Defect formation energy and density of states near the Fermi level of point defects in crystals that contain tantalum

For 11 point defects in crystals that contain tantalum, the defect formation energy and density of states near the Fermi level were calculated with PBE+D3(BJ) using VASP. The results are given in the table.

```
crystal     crystal structure                                             defect  defect formation energy (eV)  DOS within 0.4 eV of the Fermi level (states/eV per atom)
TaMo3S8                 P-6m2         Mo vacancy (site 1 of 2), cell of 35 atoms                         6.943                                                       0.40
TaWSe2S2                 P3m1                 Se-on-W antisite, cell of 24 atoms                         4.821                                                       0.49
TaMoSe2S2                P3m1                       Ta vacancy, cell of 23 atoms                         4.381                                                       0.25
TaW2MoSe8                Pmm2          W vacancy (site 1 of 2), cell of 23 atoms                         3.542                                                       0.27
TaWS4                      Cm          S vacancy (site 1 of 4), cell of 35 atoms                         3.540                                                       0.43
Hf3TaTeSe7               P3m1         Se vacancy (site 2 of 7), cell of 35 atoms                         2.644                                                       0.29
TaWSe3S                  P3m1                 Se-on-S antisite, cell of 24 atoms                         0.452                                                       0.36
TaSnSe4                  P2/m                  Sn interstitial, cell of 25 atoms                         0.363                                                       0.34
TaS2                     R-3m                   O interstitial, cell of 25 atoms                         0.225                                                       0.41
Ta3NbSe8                P-6m2  Nb-on-Ta antisite (site 1 of 2), cell of 36 atoms                        -0.133                                                       0.55
TaW3Se4S4                P3m1                   O interstitial, cell of 37 atoms                        -0.659                                                       0.20
```

The density of states near the Fermi level and the defect formation energy show no systematic relation here. The density of states near the Fermi level ranges from 0.20 states/eV per atom for the O interstitial in TaW3Se4S4 to 0.55 states/eV per atom for the Nb-on-Ta antisite in Ta3NbSe8. All defects are neutral, and their energies refer to atoms exchanged with the pure elements.